The 13 point defects in crystals that contain molybdenum in this table are compared by outward shift of the neighbours, maximum gap near the Fermi level, maximum shift of a host atom and defect formation energy. The calculations used PBE+D3(BJ) and were run in VASP 6.6.1.

```
crystal,crystal structure,defect,mean outward shift of neighbours (Å),max. gap near the Fermi level (eV),max. shift of a host atom (Å),defect formation energy (eV)
Mo2SeS3,P3m1,"S-on-Se antisite, cell of 24 atoms",0.0,0.739,0.0,-0.6
W2Mo2Se7S,P3m1,"S-on-Se antisite (site 2 of 7), cell of 36 atoms",0.0,0.555,0.0,-0.5
WMoS4,P-3m1,"Mo-on-W antisite, cell of 48 atoms",0.0,0.793,0.0,-0.2
W2Mo2Se3S5,P3m1,"W-on-Mo antisite (site 1 of 2), cell of 36 atoms",0.0,0.425,0.0,0.2
WMo3Se3S5,P3m1,"W-on-Mo antisite (site 3 of 3), cell of 36 atoms",0.0,0.609,0.0,0.3
W3MoSe4S4,Pmm2,"Se-on-S antisite (site 1 of 2), cell of 24 atoms",0.0,0.795,0.0,0.5
Mo4TeSe7,P3m1,"Te-on-Se antisite (site 1 of 7), cell of 36 atoms",0.1,0.404,0.1,0.7
Mo2TeSe2S,P3m1,"Te-on-S antisite, +1.6% biaxial strain in the (0001) plane, cell of 24 atoms",0.1,0.363,0.1,0.9
MoSeS,P3m1,"Se vacancy (site 4 of 4), cell of 35 atoms",0.0,0.205,0.0,2.8
WMoTeS3,P3m1,"S vacancy (site 5 of 6), cell of 35 atoms",0.0,0.249,0.1,3.5
WMoTeSe3,P3m1,"Te-on-Mo antisite, cell of 24 atoms",0.1,0.406,0.2,4.9
WMo3Se2S6,Pmm2,"S-on-Mo antisite (next to 2 S and 4 Se), cell of 24 atoms",0.0,0.273,0.1,5.4
W3MoS8,Pmm2,"S-on-W antisite (site 1 of 3), cell of 24 atoms",0.0,0.336,0.1,5.7
```

- As a rule, a higher defect formation energy goes with a larger maximum shift of a host atom, though not in every case.
- Compare the Se vacancy in MoSeS (defect formation energy 2.8 eV, maximum shift of a host atom 0.0 Å) with the Te-on-Se antisite in Mo4TeSe7 (defect formation energy 0.7 eV, maximum shift of a host atom 0.1 Å). The defect formation energy is higher for the Se vacancy in MoSeS, but the maximum shift of a host atom is smaller, contrary to the tendency.
- The S-on-W antisite in W3MoS8 has the highest defect formation energy in the table (5.7 eV). The lowest defect formation energy is found for the S-on-Se antisite in Mo2SeS3 (-0.6 eV).

Energies of the defects refer to the neutral state and to exchange of atoms with the pure elements.